For 12 crystals that contain oxygen, the degree of spin polarisation near the Fermi level, density of states near the Fermi level and maximum atomic spin moment were calculated in VASP 6.6.1 with MS2, and the table collects the results. Structural relaxation had been done separately, with PBE.

```
crystal,degree of spin polarisation (%),DOS within 0.2 eV of the Fermi level (states/eV per atom),max. spin moment of an atom (μB)
TiNbPb2O6 (P4/mmm),26.0,0.25,0.4
Na2Ti2Sb2O (I4/mmm),4.0,0.39,0.5
ZnRePb2O6 (Fm-3m),53.5,0.38,0.6
MgCu3O4 (P-43m),90.5,0.53,0.6
ZrRuPb2O6 (C2/m),99.9,0.27,1.4
Sr2ZrRuO6 (I4/m),100.0,0.27,1.4
Sr2ZrRuO6 (C2/m),100.0,0.27,1.4
Fe2RuBiO6 (R3),11.6,0.76,2.4
CrInFeO4 (R3m),60.8,0.65,3.8
LuCrFeO4 (R3m),50.4,0.48,3.8
Ba2TaFeO6 (P4/mmm),68.3,0.17,3.9
Dy2TeO2 (I4/mmm),71.2,0.81,4.7
```

The mean degree of spin polarisation near the Fermi level was 100.0 % for the 3 crystals that contain zirconium, against 48.5 % for the rest. No clear relation between degree of spin polarisation near the Fermi level and density of states near the Fermi level showed up in this table.